**Calculated maximum atomic spin moment and formation energy of crystals that contain nickel**

For 17 crystals that contain nickel, the maximum atomic spin moment and formation energy were calculated in VASP 6.6.1 at the PBE+U level and are listed in the table. The column for mean atomic mass is taken from the formula of each crystal rather than calculated.

```
crystal     structure  max. spin moment of an atom (μB)  mean atomic mass (u)  formation energy (eV/atom)
CrGaNi2O5    P6_3/mmc                              3.02                  35.5                       -1.53
Co2NiPO7           Cm                              3.00                  29.0                       -1.61
AlNi2F9         P-3m1                              2.35                  26.3                       -2.52
Ni4Bi2O9         P2_1                              2.01                  53.1                       -1.12
KNa2NiO3         Cmcm                              1.97                  27.4                       -1.41
La2CrNiO6         R-3                              1.94                  48.5                       -2.85
AlNiAgF6         P321                              1.86                  34.2                       -2.69
SrMn2Ni2O8        R-3                              1.85                  34.1                       -1.69
ZrNb2NiO8          P2                              1.80                  38.6                       -2.96
CaV3NiO10         P-1                              1.80                  27.4                       -2.21
Nb2VNiO8           Cm                              1.78                  35.3                       -2.58
Li5NiOF5       P4/mmm                              1.76                  17.0                       -2.84
K3Na3NiO4      P6_3mc                              1.76                  28.1                       -1.32
Ni3NF12         Im-3m                              1.70                  26.1                       -1.32
Ni7BiO12           Cm                              1.45                  40.6                       -1.00
KNiF4            C2/m                              1.15                  29.0                       -2.35
Ca3NiBiO6        C2/c                              0.99                  44.0                       -2.30
```

The mean atomic mass varies without a clear pattern when the crystals are ordered by formation energy. Crystals that contain bismuth (3 of them) average -1.47 eV/atom in formation energy, compared with -2.13 eV/atom for the remaining entries.

Whether all of these crystals can actually be made is not settled by calculations like these. Some exist only on paper.